For 9 films with (11-20) faces I calculated the band gap and electron affinity with SCAN, running the calculations in VASP. The results are in the table that follows. Before these calculations, I relaxed the crystal structures with PBEsol.

| crystal | crystal structure | film | band gap (eV) | electron affinity (eV) |
|---|---|---|---|---|
| BeO(11-20) | wurtzite | 13.5 Å | 6.8 | 0.9 |
| Pb2SeS(11-20) | P3m1 | 5.0 Å | 1.9 | 2.8 |
| LiInAsCl(11-20) | R3m | 4.2 Å | 2.4 | 3.2 |
| Zn2Cd2TeS3(11-20) | – | 8 Å, Te at the surface | 2.6 | 3.5 |
| GaInAs2(11-20) | R3m | 4.2 Å | 1.8 | 3.6 |
| CdTe(11-20) | wurtzite | 9.2 Å | 2.0 | 3.6 |
| Cd5Se2S3(11-20) | R3m | 4.2 Å | 2.4 | 3.7 |
| GeSn2Te2Se(11-20) | P3m1 | 6.4 Å | 0.4 | 4.2 |
| AlGaIn2N4(11-20) | R3m | 5.0 Å | 0.8 | 4.5 |

- I find the largest band gap for BeO(11-20), 6.8 eV, and the smallest for GeSn2Te2Se(11-20), 0.4 eV.
- As a tendency, the electron affinity falls as the band gap rises in this table.
- The tendency does not hold for Cd5Se2S3(11-20) and Pb2SeS(11-20). The band gap of Cd5Se2S3(11-20) is 2.4 eV and that of Pb2SeS(11-20) is 1.9 eV, but the electron affinity of Cd5Se2S3(11-20), 3.7 eV, is larger than the 2.8 eV of Pb2SeS(11-20).